### Ionisation energy and minimum direct gap of films with (11-20) faces from calculation

Below are 12 films with (11-20) faces. For each one, VASP 6.6.1 calculations at the LAK level give the ionisation energy and minimum direct gap shown. Before these calculations, another method, PBEsol, relaxed the structures.

| crystal | crystal structure | film | ionisation energy (eV) | minimum direct gap (eV) |
|---|---|---|---|---|
| Pb2TeSe(11-20) | R-3m | 4.4 Å | 4.83 | 1.636 |
| Cs2BrCl(11-20) | R-3m | 10.0 Å | 5.69 | 4.550 |
| ScTlSe2(11-20) | R-3m | 7.8 Å | 5.02 | 1.927 |
| LiCoO2(11-20) | R-3m | 7.0 Å | 4.77 | 0.447 |
| CdHgTeS(11-20) | P3m1 | 8.7 Å | 5.68 | 1.440 |
| NaBiS2(11-20) | – | 8 Å, Bi at the surface | 4.98 | 2.373 |
| BiSb(11-20) | R3m | 11.1 Å | 4.36 | 0.259 |
| GaIn4As2P3(11-20) | R3m | 4.2 Å | 5.56 | 2.246 |
| LiAg2BrCl2(11-20) | P3m1 | 5.8 Å | 6.67 | 2.694 |
| AlGaPN(11-20) | P3m1 | 7.0 Å | 5.66 | 1.723 |
| AlN(11-20) | wurtzite | 9.3 Å | 6.12 | 3.553 |
| ZnHg4Se5(11-20) | R3m | 6.4 Å | 5.57 | 1.201 |

The ionisation energy ranges from 4.36 eV for BiSb(11-20) up to 6.67 eV for LiAg2BrCl2(11-20). In general, a larger minimum direct gap goes with a higher ionisation energy in this table. NaBiS2(11-20) and CdHgTeS(11-20) go against the tendency. The minimum direct gap of NaBiS2(11-20) is larger (2.373 eV, compared with 1.440 eV), and still its ionisation energy is lower: 4.98 eV compared with 5.68 eV.